Substitution energy, change in volume per atom and maximum gap near the Fermi level for a set of point defects in crystals that contain aluminium

The following table gives the calculated substitution energy, change in volume per atom and maximum gap near the Fermi level for each of 12 point defects in crystals that contain aluminium. All values were obtained with PBE in VASP.

| crystal | crystal structure | defect | substitution energy (eV) | change in volume (%) | max. gap near the Fermi level (eV) |
|---|---|---|---|---|---|
| YAl3N4 | P3m1 | S-doped, cell of 32 atoms | 2.168 | 4.2 | 2.10 |
| AlGaCu2S4 | I-4 | Ge-doped, cell of 32 atoms | 2.684 | 1.4 | 0.42 |
| Al2GaInO6 | R3 | Sc-doped, cell of 40 atoms | -3.954 | 1.3 | 3.05 |
| RbLaAl2As2 | Pm | Sb-doped, cell of 24 atoms | 0.420 | 1.2 | 0.30 |
| Al2O3 | R3m | Ga-doped, cell of 35 atoms | 3.324 | 1.2 | 3.72 |
| ZnAl2Se4 | I-4 | Cd-doped, cell of 35 atoms | 2.076 | 0.8 | 2.01 |
| LaSc2AlO6 | R3 | Ga-doped, cell of 40 atoms | 2.733 | 0.7 | 4.06 |
| AlGa2As3 | P3m1 | Si-doped, cell of 24 atoms | 1.254 | 0.6 | 0.31 |
| ScAlInN3 | P-3m1 | O-doped, cell of 48 atoms | -2.497 | 0.1 | 0.97 |
| ScAl3N4 | Cm | Mg-doped, cell of 32 atoms | 3.196 | -0.6 | 3.30 |
| AlGa2SbAs2 | Cm | Ge-doped, cell of 36 atoms | 0.546 | -1.3 | 0.25 |
| Al3GaInN5 | R3m | Zn-doped, cell of 40 atoms | 0.189 | -1.7 | 1.46 |

No consistent connection between the change in volume per atom and the maximum gap near the Fermi level can be discerned in these data. The change in volume per atom ranges from -1.7 % for Zn-doped Al3GaInN5 to 4.2 % for S-doped YAl3N4.

All defects considered here are neutral. Their energies are given for atoms exchanged with the pure elements.